This data set holds 12 crystals that contain tin with their volume per atom, formation energy and density, all calculated with LDA using SIESTA 5.4.2.

<table>
<tr><th>crystal</th><th>volume per atom (Å³)</th><th>formation energy (eV/atom)</th><th>density (g/cm³)</th></tr>
<tr><td>WSnO4 (Pnna)</td><td>13.085</td><td>-2.34</td><td>7.75</td></tr>
<tr><td>ZnSnO3 (R32)</td><td>11.187</td><td>-1.94</td><td>6.89</td></tr>
<tr><td>MgSn7O8 (I4mm)</td><td>16.953</td><td>-1.67</td><td>6.02</td></tr>
<tr><td>Hf2TiSnSe4S4 (Cm)</td><td>21.991</td><td>-1.21</td><td>6.09</td></tr>
<tr><td>MoSnS4 (P2_1/m)</td><td>19.227</td><td>-0.68</td><td>4.94</td></tr>
<tr><td>Na2HgSnSe3S (Cm)</td><td>25.747</td><td>-0.66</td><td>5.11</td></tr>
<tr><td>SnPb4Se5 (I4/mmm)</td><td>27.818</td><td>-0.57</td><td>8.01</td></tr>
<tr><td>SnSe2 (CdI2 type)</td><td>24.948</td><td>-0.37</td><td>6.14</td></tr>
<tr><td>SnS2 (rutile)</td><td>23.300</td><td>-0.35</td><td>4.34</td></tr>
<tr><td>SnS (zinc blende)</td><td>32.514</td><td>-0.22</td><td>3.85</td></tr>
<tr><td>Zn2SnPbSb2As2 (C2)</td><td>28.047</td><td>0.05</td><td>6.29</td></tr>
<tr><td>SiSn7 (I-42m)</td><td>25.359</td><td>0.06</td><td>7.03</td></tr>
</table>

A higher formation energy tended to go with a larger volume per atom in this table. Not every pair followed it. SnS2 had a higher formation energy than Na2HgSnSe3S (-0.35 eV/atom against -0.66 eV/atom), but a volume per atom of 23.300 Å³, which was smaller than the 25.747 Å³ of Na2HgSnSe3S. Of the crystals in the table, 3 contain oxygen. Their mean volume per atom was 13.742 Å³, against 25.439 Å³ for the others.